Calculations with PET-MAD-S 1.6 in UPET gave the elastic constant C13 and bulk modulus of 12 crystals that contain aluminium. The table below shows the results.

```
crystal      structure  C13 (GPa)  bulk modulus (GPa)
Al3Ga3As2N4       P3m1      90.01               128.3
AlIn4As2P3         R3m      35.86                64.0
Al5BP2N4          P3m1      84.44               155.8
MgAl              R-3m      32.04                53.8
Ti3TaAl2N2        P3m1      93.74               148.1
Al2GaIn2P5         R3m      38.31                72.8
AlIn2P3          I-4m2      53.64                69.2
Al5As2P2N          R3m      43.49                86.4
Al2GaAs2P        I-4m2      50.79                69.5
AlCuTe2            R3m      27.09                50.6
Al3GaIn2N6        P3m1     101.34               179.2
Zr6AlSiC4        P-6m2      89.00               149.7
```

- Among these crystals, the bulk modulus is highest for Al3GaIn2N6 and lowest for AlCuTe2. The values are 179.2 GPa and 50.6 GPa.
- The table shows a tendency. The higher the elastic constant C13, the higher the bulk modulus, in most cases.
- The tendency does not hold for Al3Ga3As2N4 and Al5BP2N4. The elastic constant C13 of Al3Ga3As2N4 is higher: 90.01 GPa against 84.44 GPa. But its bulk modulus is lower: 128.3 GPa against 155.8 GPa.
- An additional exception involves AlIn2P3 and Al2GaIn2P5. AlIn2P3 has a higher elastic constant C13, with 53.64 GPa against 38.31 GPa for Al2GaIn2P5. Its bulk modulus of 69.2 GPa is nevertheless lower than the 72.8 GPa of Al2GaIn2P5.
- The mean bulk modulus is 139.6 GPa for the 5 crystals that contain nitrogen. It is 75.7 GPa for the rest.